The table lists the volume per atom and effective electron mass of 14 crystals that contain tin, calculated with PBEsol in VASP. Mean atomic mass is determined by the formula and was not computed.

\begin{tabular}{lrrr}
\hline
crystal & volume per atom (Å³) & mean atomic mass (u) & electron mass (mₑ) \\
\hline
SnO2 (Pbcn) & 12.0 & 50.2 & 0.17 \\
KLiSnN2 (P-4m2) & 17.0 & 38.6 & 0.19 \\
BaSn2PbO6 (Pm) & 14.0 & 67.8 & 0.22 \\
SnPbS4 (I-4) & 27.5 & 75.7 & 0.22 \\
Li2SnTe3 (Imm2) & 31.6 & 85.9 & 0.25 \\
MgCdSnS3 (P3m1) & 20.4 & 58.6 & 0.27 \\
Mg2ZnSnO4 (I4mm) & 11.6 & 37.1 & 0.31 \\
TiSn3O8 (P2) & 11.5 & 44.3 & 0.32 \\
Mg5Sn2O7 (C2/m) & 12.3 & 33.6 & 0.38 \\
Si2SnO6 (C2/c) & 12.2 & 30.1 & 0.47 \\
Li4SnO4 (Cmcm) & 10.5 & 23.4 & 0.51 \\
ZrSnPb2Se6 (Cm) & 31.3 & 109.8 & 0.51 \\
ZrGe2SnO6 (Pm) & 13.7 & 45.1 & 0.72 \\
Ca2TiSnO6 (R3) & 12.7 & 34.3 & 1.02 \\
\hline
\end{tabular}

The largest volume per atom is found for Li2SnTe3, the smallest volume per atom for Li4SnO4. In most cases the volume per atom is larger where the mean atomic mass is higher. TiSn3O8 deviates from this trend: its mean atomic mass (44.3 u) exceeds that of Mg5Sn2O7 (33.6 u), yet its volume per atom (11.5 Å³) is smaller than that of Mg5Sn2O7 (12.3 Å³). The 9 crystals that contain oxygen have a mean volume per atom of 12.3 Å³, against 25.6 Å³ for the remainder.